# Calculated minimum direct gap, electronic permittivity and formation energy for crystals of four elements

We calculated minimum direct gap, electronic permittivity and formation energy for 7 crystals of four elements with r2SCAN, running the unnamed code. The values follow.

| crystal | minimum direct gap (eV) | electronic relative permittivity | formation energy (eV/atom) |
|---|---|---|---|
| Y2ScAu3O6 (C2/m) | 2.763 | 5.563 | −2.438 |
| YV2AlO8 (I-4) | 2.463 | 5.062 | −2.864 |
| LiTaCu2Se4 (P-42m) | 2.099 | 5.164 | −0.794 |
| ScAlIn2N4 (P-42m) | 1.976 | 6.051 | −0.864 |
| BeAg2GeS4 (I-4) | 1.963 | 6.451 | −0.554 |
| ZnAu2SiS4 (Pmn2_1) | 1.925 | 6.800 | −0.449 |
| Zn2SiGeP4 (I-4) | 1.659 | 10.023 | −0.346 |

A larger minimum direct gap tends to go with a lower formation energy, with some exceptions. Y2ScAu3O6 and YV2AlO8 go against this tendency. The minimum direct gap of Y2ScAu3O6 is 2.763 eV and that of YV2AlO8 is 2.463 eV, but the formation energy of Y2ScAu3O6, −2.438 eV/atom, is higher than that of YV2AlO8, −2.864 eV/atom. The formation energy is highest for Zn2SiGeP4 and lowest for YV2AlO8.